We begin with a table of 6 point defects in crystals that contain strontium, giving the distance to the site's neighbours and change in volume per atom of each as calculated with PBEsol in the program VASP 6.6.1.

```
crystal    crystal structure                      defect  mean distance to neighbours (Å)  change in volume (%)
SrCu5                 P6/mmm                      25% Zr                            3.061                  −3.6
SrHfSb2                 R-3m  Ge-doped, cell of 28 atoms                            2.952                  −1.0
SrAgAs              P6_3/mmc                      25% Cd                            2.629                   2.2
Sr4Sb2O               I4/mmm                       5% Bi                            2.453                  −0.4
SrCu2O2             I4_1/amd                       25% N                            1.793                   0.6
Sr2CN2Cl2               C2/m                       25% S                            1.728                   7.4
```

No crystal in the table exceeds the distance to the site's neighbours of SrCu5 with 25% Zr, which is 3.061 Å, and none falls below that of Sr2CN2Cl2 with 25% S, which is 1.728 Å. As a general tendency, where the distance to the site's neighbours is larger, the change in volume per atom is smaller. Compare SrAgAs with 25% Cd with Sr4Sb2O with 5% Bi. The distance to the site's neighbours of SrAgAs with 25% Cd is larger (2.629 Å against 2.453 Å), while its change in volume per atom is larger (2.2 % against −0.4 %).